Below are calculated values of the density and mean nearest-neighbour distance for 14 crystals that contain titanium. The method throughout was PBEsol, run in VASP 6.6.1. No calculation was needed for the mean atomic mass, which is fixed by the formula.

| crystal | structure | density (g/cm³) | mean atomic mass (u) | mean nearest-neighbour distance (Å) |
|---|---|---|---|---|
| TiVMo2N4 | P-6m2 | 7.7 | 43.3 | 2.1088 |
| ZrTi3N4 | I4/mmm | 6.0 | 36.4 | 2.1385 |
| TiTaAl8Co2 | Imm2 | 5.5 | 46.9 | 2.5727 |
| TiW7 | P-4m2 | 17.4 | 166.8 | 2.5835 |
| HfTi2NbN4 | P2/m | 8.7 | 52.9 | 2.1441 |
| HfTiS2 | Imm2 | 7.7 | 72.6 | 2.5071 |
| TiMoGe | R3m | 7.4 | 72.1 | 2.6233 |
| Zr5TiN6 | Pmmm | 7.1 | 49.0 | 2.2307 |
| ZrTi3Pd4Sn4 | P-43m | 8.0 | 94.6 | 2.6636 |
| Zr2Hf3TiN6 | C2/m | 10.5 | 70.8 | 2.2114 |
| HfTiNb2O8 | Pmmm | 6.5 | 45.0 | 2.0068 |
| HfTi2TaSi4 | Pmmm | 7.8 | 70.9 | 2.6117 |
| TiMoH | Amm2 | 7.1 | 48.3 | 1.9148 |
| TiTa3O8 | P2/m | 8.7 | 59.9 | 1.9951 |

Where the mean nearest-neighbour distance is larger, the mean atomic mass is mostly higher as well, though not in every case. Compare ZrTi3N4 and TiMoH. Although ZrTi3N4 has the larger mean nearest-neighbour distance (2.1385 Å, with 1.9148 Å for TiMoH), its mean atomic mass is lower, at 36.4 u against 48.3 u. The largest mean nearest-neighbour distance in the table belongs to ZrTi3Pd4Sn4 (2.6636 Å), and the smallest to TiMoH (1.9148 Å).

Whether every crystal here can actually be made is not something these calculations tell us. Some are known only on paper.